Computed gap between filled and empty levels and maximum atomic spin moment across fluorine interstitials

Calculated gap between filled and empty levels and maximum atomic spin moment for 7 fluorine interstitials (PBEsol, SIESTA).

```
crystal    crystal structure                                                                   defect  gap between filled and empty levels (eV)  max. spin moment of an atom (μB)
GaIn3O6                   R3                                         F interstitial, cell of 41 atoms                                     0.000                             0.144
CdPtF6                   R-3                                         F interstitial, cell of 33 atoms                                     0.000                             0.182
InGaZnO4                 R3m                                         F interstitial, cell of 29 atoms                                     0.000                             0.132
K4PtGeF12              P-3m1                                         F interstitial, cell of 37 atoms                                     0.136                             0.477
PbClF                   Pmmn  F interstitial, −2% biaxial strain in the (100) plane, cell of 25 atoms                                     0.195                             0.316
SnO2                P4_2/mnm                                         F interstitial, cell of 25 atoms                                     0.335                             0.348
NaF                rock salt                                         F interstitial, cell of 33 atoms                                     1.298                             0.455
```

Where the maximum atomic spin moment is larger, the gap between filled and empty levels tends to be larger as well. Compare the F interstitial in K4PtGeF12 with the F interstitial in SnO2: the F interstitial in K4PtGeF12 has the larger maximum atomic spin moment (0.477 μB against 0.348 μB) but the smaller gap between filled and empty levels (0.136 eV against 0.335 eV).